Here are 11 point defects in crystals that contain germanium, each with its outward shift of the neighbours and maximum shift of a host atom as calculated with PBE in GPAW.

```
crystal     crystal structure                                                                      defect  mean outward shift of neighbours (Å)  max. shift of a host atom (Å)
Si3GeO8                  Cmmm                                  Si vacancy (site 1 of 2), cell of 23 atoms                                   0.1                          0.168
NbGe3                   Pm-3n                                         Ge-on-Nb antisite, cell of 32 atoms                                   0.1                          0.108
Si4GeSnC4                P3m1                           Ge-on-Si antisite (site 2 of 4), cell of 30 atoms                                   0.1                          0.091
MgCdGe2As4                I-4                                         Ge-on-Mg antisite, cell of 32 atoms                                  -0.1                          0.073
SiGe                       Pm                                  Ge vacancy (site 1 of 8), cell of 31 atoms                                  -0.1                          0.419
Si3Ge4Sn                 Amm2  Si-on-Sn antisite, −2% biaxial strain in the (001) plane, cell of 32 atoms                                  -0.2                          0.183
Ge5C                     C2/m                                                 C vacancy, cell of 23 atoms                                  -0.2                          0.711
Si5Ge3                     Pm                                  Ge vacancy (site 1 of 3), cell of 31 atoms                                  -0.3                          0.347
Si3Ge3SnC                  Cm                            C-on-Ge antisite (site 2 of 3), cell of 32 atoms                                  -0.4                          0.399
Ge2TeS                     Pm        S vacancy, +0.8% biaxial strain in the (001) plane, cell of 31 atoms                                  -0.5                          1.649
Ge5Sn3                   P3m1                        Sn vacancy (next to 3 Ge and 1 Sn), cell of 31 atoms                                  -0.7                          2.246
```

As a rule, a larger maximum shift of a host atom comes with a smaller outward shift of the neighbours here, with some exceptions. The Si vacancy in Si3GeO8 and the Ge-on-Mg antisite in MgCdGe2As4 run the other way. The maximum shift of a host atom of the Si vacancy in Si3GeO8, at 0.168 Å, is larger than the 0.073 Å of the Ge-on-Mg antisite in MgCdGe2As4, yet the outward shift of the neighbours of the Si vacancy in Si3GeO8 is larger, at 0.1 Å against -0.1 Å.